## Effective hole mass and density of crystals of three elements

The following table collects calculated values of the effective hole mass and density for 12 crystals of three elements. Each value was obtained with optB88-vdW, as implemented in CP2K 2026.2.

| crystal | structure | hole mass (mₑ) | density (g/cm³) |
|---|---|---|---|
| Al3AsP2 | P3m1 | 0.3 | 2.8 |
| MgBrF | P6_3/mmc | 1.7 | 2.8 |
| AlGa4P5 | R3m | 0.2 | 3.6 |
| Al2SbAs | R3m | 0.2 | 3.9 |
| In2CdS4 | spinel | 1.0 | 4.6 |
| MgZn3Te4 | P3m1 | 0.2 | 4.9 |
| Cd3PbS4 | R3m | 1.0 | 4.9 |
| ZrHf2S6 | P-3m1 | 0.7 | 5.4 |
| Lu2Si2O7 | C2/m | 2.7 | 6.2 |
| HfSeS | P-3m1 | 0.3 | 6.8 |
| HfNF | Pmn2_1 | 0.9 | 8.7 |
| ScPtSb | half-Heusler | 0.2 | 9.1 |

Averaged over the 3 crystals that contain aluminium, the density is 3.4 g/cm³. The remaining crystals average 5.9 g/cm³. No clear trend connects the effective hole mass with the density here.